This table holds calculated c-axis Drude plasma energy, basal-plane product of resistivity and mean free path and density of 7 crystals of two elements. Method: PBEsol, program: Quantum ESPRESSO 7.5.

```
crystal	structure	c-axis Drude plasma energy (eV)	basal-plane product of resistivity and mean free path (×10⁻¹⁶ Ω m²)	density (g/cm³)
PtIr3	P-6m2	7.7	4.594	22.32
W3Mo2	I4/mmm	7.7	7.221	15.91
ZnPt	WC type	8.9	7.505	15.18
PtRh3	P-6m2	7.9	4.445	14.97
PdSb	NiAs type	6.6	10.010	9.36
PdTe2	CdI2 type	5.5	11.787	8.34
Li3Al2	R-3m	5.1	15.478	1.56
```

The density and the basal-plane product of resistivity and mean free path tend to move in opposite directions: a higher density mostly comes with a smaller basal-plane product of resistivity and mean free path. Compare W3Mo2 and PtRh3: the density is higher for W3Mo2 (15.91 g/cm³, against 14.97 g/cm³), but the basal-plane product of resistivity and mean free path is larger (7.221 ×10⁻¹⁶ Ω m², against 4.445 ×10⁻¹⁶ Ω m²).

The 3 crystals that contain platinum have a mean density of 17.49 g/cm³, the others one of 8.79 g/cm³. Of all crystals here, PtIr3 has the highest density and Li3Al2 the lowest.